This table contains 7 crystals of space group R-3m. Their density of states near the Fermi level, Fermi velocity and maximum atomic spin moment were computed with PBE in FLEUR MaX-R8.1. The structures used had been relaxed beforehand with LDA. The mean atomic mass follows from the composition and is therefore not a calculated result.

```
crystal	DOS within 0.2 eV of the Fermi level (states/eV per atom)	mean Fermi velocity (×10⁵ m/s)	max. spin moment of an atom (μB)	mean atomic mass (u)
MnW3	0.772	4.71	1.461	152
FeW3	0.775	4.69	2.145	152
CoPt	0.989	4.13	1.869	127
TaCrC2	0.557	3.48	1.569	64
NiPt	1.419	3.40	0.758	127
NiPd	1.496	3.05	0.822	83
NaSmS2	1.692	0.62	5.245	59
```

Among the crystals listed, NaSmS2 has the largest maximum atomic spin moment, at 5.245 μB, and NiPt the smallest, at 0.758 μB. The mean atomic mass and the maximum atomic spin moment vary largely independently of each other in the table.